## Crystals of four elements, minimum optical phonon frequency, formation energy and maximum zone-centre phonon frequency without LO shift

For 11 crystals of four elements, the table gives the minimum optical phonon frequency, formation energy and maximum zone-centre phonon frequency without LO shift as calculated with SevenNet-0+D3(BJ) in SevenNet.

| crystal | min. optical phonon at Γ (cm⁻¹) | formation energy (eV/atom) | max. phonon at Γ, no LO shift (cm⁻¹) |
|---|---|---|---|
| TiSnPb2O6 (P2_1/c) | −165.63 | −1.97 | 746 |
| MgZnSn2O4 (P4mm) | −30.65 | −1.57 | 528 |
| LiAgAu2Cl8 (P-1) | 18.80 | −0.71 | 321 |
| GeSn3Se7S (Pm) | 19.13 | −0.39 | 264 |
| Y4Zr3HfO14 (R-3m) | 20.20 | −3.55 | 784 |
| Li6LaYSb4 (P2/m) | 46.84 | −0.90 | 346 |
| ScGa2Cu3O6 (C2/m) | 50.54 | −1.71 | 696 |
| ScAl2Cu3O6 (C2/m) | 57.51 | −2.20 | 706 |
| Ti2BrN2F (Pmm2) | 60.88 | −1.89 | 551 |
| YSc4GaN6 (Cm) | 87.14 | −1.72 | 702 |
| TiZn2SnO6 (R3) | 116.03 | −2.02 | 648 |

The highest formation energy belongs to GeSn3Se7S (−0.39 eV/atom), the lowest formation energy to Y4Zr3HfO14 (−3.55 eV/atom). A higher maximum zone-centre phonon frequency without LO shift generally goes with a lower formation energy.

ScGa2Cu3O6 and Ti2BrN2F run against this tendency. ScGa2Cu3O6 has the higher maximum zone-centre phonon frequency without LO shift, 696 cm⁻¹ against 551 cm⁻¹, but its formation energy, −1.71 eV/atom, is higher than the −1.89 eV/atom of Ti2BrN2F. YSc4GaN6 and TiZn2SnO6 deviate too: the higher maximum zone-centre phonon frequency without LO shift belongs to YSc4GaN6 (702 cm⁻¹, against 648 cm⁻¹ for TiZn2SnO6), but so does the higher formation energy (−1.72 eV/atom, against −2.02 eV/atom). Imaginary phonon frequencies are listed in the table as negative numbers. Where one occurs, the structure is unstable in the given form.